### Density, shear modulus and bulk modulus for crystals of space group P4/mmm that contain oxygen

This table holds 14 crystals of space group P4/mmm that contain oxygen. Its columns give the density, shear modulus and bulk modulus. All values came from SevenNet-l3i5 calculations in SevenNet.

\begin{tabular}{lrrr}
\hline
crystal & density (g/cm³) & shear modulus (GPa) & bulk modulus (GPa) \\
\hline
Ca2ZrSnO6 & 4.606 & 81 & 153.5 \\
SrCaFe2O6 & 4.787 & 61 & 122.3 \\
Sr3ZnFe2O6 & 5.190 & 49 & 94.5 \\
Rb2Sn2O5 & 5.328 & 37 & 74.8 \\
Sr2NbSbO6 & 5.556 & 57 & 116.9 \\
Sr2ZrSnO6 & 5.566 & 86 & 150.3 \\
NaYSn2O6 & 5.590 & 76 & 153.1 \\
RbNb4O5F & 6.032 & 74 & 141.1 \\
Ba2ZrSnO6 & 6.418 & 89 & 147.2 \\
La2AlGaO6 & 6.776 & 104 & 185.8 \\
BaHfAl2O6 & 7.279 & 108 & 186.3 \\
Nb3SnPb2O9 & 7.620 & 56 & 169.0 \\
NaLaTa2O6 & 7.789 & 58 & 186.7 \\
TaRuPb2O6 & 9.876 & 66 & 165.5 \\
\hline
\end{tabular}

The density was highest for TaRuPb2O6 (9.876 g/cm³) and lowest for Ca2ZrSnO6 (4.606 g/cm³). A higher density generally went with a higher bulk modulus. This was a tendency, not a strict rule. The tendency failed for Sr2NbSbO6 and Ca2ZrSnO6. Sr2NbSbO6 had a higher density (5.556 g/cm³ against 4.606 g/cm³). But its bulk modulus of 116.9 GPa was lower than the 153.5 GPa of Ca2ZrSnO6. Another case went against the trend. We compared TaRuPb2O6 with BaHfAl2O6. The density was higher for TaRuPb2O6 (9.876 g/cm³ against 7.279 g/cm³). The bulk modulus of TaRuPb2O6 was lower than that of BaHfAl2O6, though (165.5 GPa against 186.3 GPa).